**Computed mean nearest-neighbour distance and band gap of crystals of four elements**

Here are 12 crystals of four elements with their mean nearest-neighbour distance and band gap, calculated with RPBE using SIESTA. The mean atomic mass in the table is not a calculated result. It follows directly from the formula.

```
crystal	mean nearest-neighbour distance (Å)	band gap (eV)	mean atomic mass (u)
Ca2CrWO8 (I-4m2)	1.85	2.812	37.0
Si2GeSnO8 (Pmmm)	1.87	1.197	31.3
HfNbV2O8 (P2)	1.98	0.000	41.8
HfTiNi2O6 (R3)	1.99	1.164	44.0
MgZn3GeO6 (R3m)	2.00	0.316	35.4
Mg2Zn3Cd2O7 (R3m)	2.04	0.311	41.5
Ba2LaPO6 (Fm-3m)	2.08	4.270	54.1
Ba2TaAlO6 (Fm-3m)	2.18	3.540	57.9
Ba2SrSn3O9 (P-3m1)	2.28	0.000	57.5
Co2Pt2Si3Ge (Pm)	2.33	0.000	83.1
MgZn4GaOs2 (R-3m)	2.67	0.000	92.0
GaInSbAs (Pmm2)	2.67	0.000	95.3
```

Broadly speaking, a crystal with a higher mean atomic mass also has a larger mean nearest-neighbour distance, but the pattern is not strict. Against this, HfNbV2O8 has a higher mean atomic mass than MgZn3GeO6 (41.8 u against 35.4 u), while its mean nearest-neighbour distance is smaller: 1.98 Å against 2.00 Å.